### Table of transverse speed of sound and shear modulus for crystals that contain strontium

For each of 18 crystals that contain strontium, the table gives transverse speed of sound and shear modulus. The values come from calculations with MACE-MPA-0, carried out in MACE.

```
crystal     structure  transverse speed of sound (km/s)  shear modulus (GPa)
SrCaGe2O6        Pmma                             4.606                116.5
BaSrTi2O6       Fm-3m                             4.439                107.4
Sr2TiNbO6      P4/mmm                             4.138                 90.2
SrZrO3         P4/mbm                             4.085                 87.1
Sr3Ti2RuO9     P4/mmm                             3.895                 81.9
Sr2ZrSnO6        P4/m                             3.835                 83.4
BaSrTiSnO6       Pmmm                             3.823                 88.2
Sr2ZrNbO6      P4/mmm                             3.816                 77.6
Sr2MnInO5F       Pmmm                             3.451                 64.9
Sr2NbRuO6      P4/mmm                             3.339                 64.0
Sr2HfPbO6       Fm-3m                             3.187                 74.5
SrTi2SnO6        Amm2                             3.029                 42.9
SrMgCuP2         P3m1                             2.983                 32.8
SrCaZn5Ni5       Cmm2                             2.495                 40.3
BaSr3Sb2O        I4mm                             2.260                 24.9
BaSrAu4O8         I-4                             2.008                 35.5
Ba2SrCa15        C2/m                             1.889                  7.0
SrNiWAs2        I-4m2                             1.752                 24.1
```

Of all entries, SrCaGe2O6 has the highest shear modulus, 116.5 GPa, and Ba2SrCa15 the lowest shear modulus, 7.0 GPa. The table shows a tendency for the transverse speed of sound to be higher in crystals whose shear modulus is higher. An exception is BaSrTiSnO6: its shear modulus is higher than that of Sr3Ti2RuO9 (88.2 GPa against 81.9 GPa), but its transverse speed of sound is lower (3.823 km/s against 3.895 km/s). The 14 crystals that contain oxygen have a mean shear modulus of 74.2 GPa, the remaining ones a mean of 26.0 GPa.